This table holds ionisation energy, electron affinity and band gap of 13 films that contain oxygen. Each value is a PBE result from GPAW.

```
crystal           crystal structure                     film  ionisation energy (eV)  electron affinity (eV)  band gap (eV)
CaTa2O6(100)               P4_2/mnm                    7.4 Å                   7.633                    4.46          3.170
CaV2O6(010)                    C2/m                    7.3 Å                   7.222                    4.31          2.911
Sr2ZrTiO6(100)                 I4/m                    8.5 Å                   5.952                    3.07          2.883
Y2Al2SeO5(11-20)                  –  11 Å, Se at the surface                   6.953                    4.22          2.729
TiO2(100)                  I4_1/amd                    3.8 Å                   7.402                    4.75          2.650
Y2Si3N4O3(100)              P-42_1m                    3.8 Å                   5.030                    2.47          2.558
ZrHf3O8(010)                   Immm                   10.3 Å                   7.044                    4.62          2.425
ZnSnO3(0001)                    R-3                    4.8 Å                   6.711                    4.33          2.379
Al2CO(11-20)                  P-6m2                    6.9 Å                   5.214                    2.92          2.297
Ag2SO4(001)                    Fddd                   12.3 Å                   6.231                    4.86          1.375
TiSiO4(100)                    Cmmm                    9.5 Å                   7.465                    6.78          0.686
MgZnO2(100)                    Pmmn                    7.6 Å                   4.819                    4.32          0.495
BaFe2P2O8(100)                  P-1                    8.1 Å                   4.490                    4.07          0.417
```

The table shows a tendency: a higher ionisation energy goes mostly with a larger electron affinity. The tendency does not always hold. For CaV2O6(010), the ionisation energy is higher than for Ag2SO4(001) (7.222 eV against 6.231 eV), and still its electron affinity is smaller (4.31 eV against 4.86 eV). TiSiO4(100) has the largest electron affinity in the table, 6.78 eV. Y2Si3N4O3(100) has the smallest, 2.47 eV. With ionisation energy values of 7.402 eV and 7.465 eV, TiO2(100) and TiSiO4(100) are almost alike. In electron affinity they are not: 4.75 eV against 6.78 eV.